Calculated values (SevenNet-0, SevenNet 0.13.0) of the elastic constant C33, elastic constant C12 and density are tabulated for 10 crystals that contain zinc.

```
crystal             C33 (GPa)  C12 (GPa)  density (g/cm³)
ZnSiO3 (R32)            355.9        202             5.13
ZnCo2Si (P4/mmm)        231.7        212             7.72
ZnIn6SiN8 (P3m1)        212.5         97             6.32
Zn5HgO6 (P3m1)          208.4         99             6.51
MgZnCd2O4 (P4/mmm)      205.9        127             6.52
Ca2ZnCdO4 (P4/mmm)      196.1         80             5.11
Zn4CuO5 (I-4m2)         143.8         84             5.48
Zn2TeSe (P4/mmm)         99.4         42             6.45
MgZn5Cd2Se8 (P3m1)       93.5         41             4.90
ZnPbTe2 (R-3m)           63.0         51             7.46
```

The elastic constant C12 ranges from 41 GPa for MgZn5Cd2Se8 to 212 GPa for ZnCo2Si. Crystals with a higher elastic constant C12 mostly have a higher elastic constant C33 as well.

MgZnCd2O4 and ZnIn6SiN8 run against this. MgZnCd2O4 has the higher elastic constant C12 (127 GPa against 97 GPa), but its elastic constant C33, 205.9 GPa, is lower than the 212.5 GPa of ZnIn6SiN8. The 3 crystals that contain silicon have a mean elastic constant C12 of 170 GPa, the others one of 75 GPa.